Calculated values (MACE-MPA-0, MACE) of the minimum optical phonon frequency, maximum zone-centre phonon frequency without LO shift and volume per atom for 8 crystals of three elements follow.

| crystal | min. optical phonon at Γ (cm⁻¹) | max. phonon at Γ, no LO shift (cm⁻¹) | volume per atom (Å³) |
|---|---|---|---|
| ZrNb5C6 (C2/m) | 135.6 | 638 | 11.670 |
| Mg2AsI (R3m) | 50.8 | 328 | 32.191 |
| Ge5Se2S3 (Imm2) | -43.1 | 218 | 21.593 |
| TaNbSe8 (P422) | 82.3 | 214 | 23.072 |
| Cu4As2Se (P-6m2) | -63.9 | 290 | 19.252 |
| Ge3SeS2 (Immm) | -91.7 | 194 | 21.100 |
| Ca2RhO4 (Cmce) | -111.9 | 602 | 12.780 |
| VAlCo2 (Heusler) | 195.2 | 332 | 11.866 |

- As a rule, a higher maximum zone-centre phonon frequency without LO shift goes with a smaller volume per atom, though not in every case.
- Compare Mg2AsI with Ge3SeS2: maximum zone-centre phonon frequency without LO shift 328 cm⁻¹ against 194 cm⁻¹, volume per atom 32.191 Å³ against 21.100 Å³. The maximum zone-centre phonon frequency without LO shift of Mg2AsI is higher, yet its volume per atom is larger.
- The maximum zone-centre phonon frequency without LO shift hardly separates Mg2AsI (328 cm⁻¹) from VAlCo2 (332 cm⁻¹). Their volume per atom does: 32.191 Å³ against 11.866 Å³.

The table reports imaginary phonon frequencies as negative values. If one occurs, the structure is not stable in the form considered.